**Calculated values: density and mean nearest-neighbour distance of crystals that contain tungsten**

Below are 9 crystals that contain tungsten with their density and mean nearest-neighbour distance. The values come from calculations with PET-OMAD-S, run in UPET 0.3.1. The mean atomic mass was not calculated with the other values. It is taken from the formula.

| crystal | density (g/cm³) | mean atomic mass (u) | mean nearest-neighbour distance (Å) |
|---|---|---|---|
| AlWO4 (Cmmm) | 7.659 | 46 | 1.9018 |
| ZrWSi2 (Pmmm) | 8.722 | 83 | 2.6203 |
| LiAlW2O8 (P2) | 7.145 | 44 | 1.8599 |
| TaWMo (I4mm) | 15.801 | 154 | 2.7291 |
| AgW3 (P2/m) | 17.244 | 165 | 2.6477 |
| AlWSe4 (Cmmm) | 6.667 | 88 | 2.4662 |
| W3O8 (Cmmm) | 8.960 | 62 | 1.9134 |
| AlWS4 (Cmmm) | 5.054 | 57 | 2.3432 |
| AlPtW6 (Pm-3) | 17.920 | 166 | 2.5276 |

The mean nearest-neighbour distance ranges from 1.8599 Å for LiAlW2O8 to 2.7291 Å for TaWMo. The mean nearest-neighbour distance and the mean atomic mass tend to go together. A larger mean nearest-neighbour distance usually comes with a higher mean atomic mass.

Not every pair fits. For TaWMo the mean nearest-neighbour distance is 2.7291 Å, for AlPtW6 it is 2.5276 Å, so TaWMo has the larger mean nearest-neighbour distance. Its mean atomic mass, 154 u, is still lower than that of AlPtW6, 166 u. For mean nearest-neighbour distance, ZrWSi2 and AgW3 are close, at 2.6203 Å and 2.6477 Å. For mean atomic mass they are far apart, at 83 u and 165 u.